The table lists effective hole mass and minimum direct gap for 7 crystals that contain magnesium, calculated at the MS2 level with VASP 6.6.1. All crystal structures are those relaxed with PBEsol before the present runs.

\begin{tabular}{lrrr}
\hline
crystal & structure & hole mass (mₑ) & minimum direct gap (eV) \\
\hline
MgAg2SiTe4 & I-4 & 0.3 & 1.2 \\
MgGeAs2 & Pna2\_1 & 0.2 & 1.3 \\
MgGeP2 & Pna2\_1 & 0.4 & 2.1 \\
MgAg2SiS4 & I-4 & 1.2 & 2.4 \\
CaMgTi2O6 & I-42m & 0.9 & 2.8 \\
MgGeN2 & Pna2\_1 & 0.6 & 3.0 \\
MgCO3 & R-3c & 3.2 & 6.1 \\
\hline
\end{tabular}

Among these crystals, the largest effective hole mass belongs to MgCO3 and the smallest effective hole mass to MgGeAs2. Crystals with a larger minimum direct gap mostly have a larger effective hole mass as well, though not without exception. MgGeN2 and MgAg2SiS4 go against this tendency: MgGeN2 has the larger minimum direct gap (3.0 eV against 2.4 eV), yet its effective hole mass is smaller (0.6 mₑ against 1.2 mₑ). The series MgGeN2 0.6 mₑ, MgGeP2 0.4 mₑ, MgGeAs2 0.2 mₑ replaces one element by the next in its group, and the effective hole mass decreases each time.